### Crystals of space group Pmm2: maximum zone-centre phonon frequency without LO shift, density and minimum optical phonon frequency

Using PET-OMat-S in UPET 0.3.1, the maximum zone-centre phonon frequency without LO shift, density and minimum optical phonon frequency were calculated for 13 crystals of space group Pmm2, and these values make up the table below. While the other values come from the calculations, the mean atomic mass is fixed by the formula of each crystal.

| crystal | max. phonon at Γ, no LO shift (cm⁻¹) | density (g/cm³) | mean atomic mass (u) | min. optical phonon at Γ (cm⁻¹) |
|---|---|---|---|---|
| Si5Ge3 | 478.62 | 3.5 | 45 | 83.10 |
| NbNiSi2 | 441.71 | 6.1 | 52 | 25.88 |
| Ga2B2AsN3 | 979.64 | 4.6 | 35 | −63.69 |
| BaCrTeS | 314.78 | 4.9 | 87 | −75.82 |
| NbWCN | 663.42 | 11.6 | 76 | 197.96 |
| Ga3In2TlSb6 | 188.68 | 5.7 | 114 | 24.93 |
| Pd12Sn3Sb | 190.77 | 11.1 | 110 | 34.86 |
| ZrTi2TaSi4 | 391.70 | 6.2 | 60 | 36.08 |
| Ga2In3Pt3 | 231.76 | 10.8 | 134 | −46.83 |
| Ti3Al3Ru2 | 363.42 | 5.9 | 53 | 53.64 |
| Mn2FeNi4Pt | 280.12 | 10.3 | 74 | 115.19 |
| Ga4SbAs2P | 331.76 | 4.9 | 73 | 57.66 |
| HfSi5Ge2C4 | 720.46 | 4.9 | 43 | 39.26 |

Knowing the maximum zone-centre phonon frequency without LO shift of a crystal in this table does not give a clear indication of its minimum optical phonon frequency. The 4 crystals that contain gallium have a mean minimum optical phonon frequency of −6.98 cm⁻¹, compared with 56.68 cm⁻¹ for the rest. Of all the crystals in the table, NbWCN has the highest minimum optical phonon frequency at 197.96 cm⁻¹, while BaCrTeS has the lowest minimum optical phonon frequency at −75.82 cm⁻¹. In the table, a negative frequency stands for an imaginary one, which means that the structure is not stable in this form.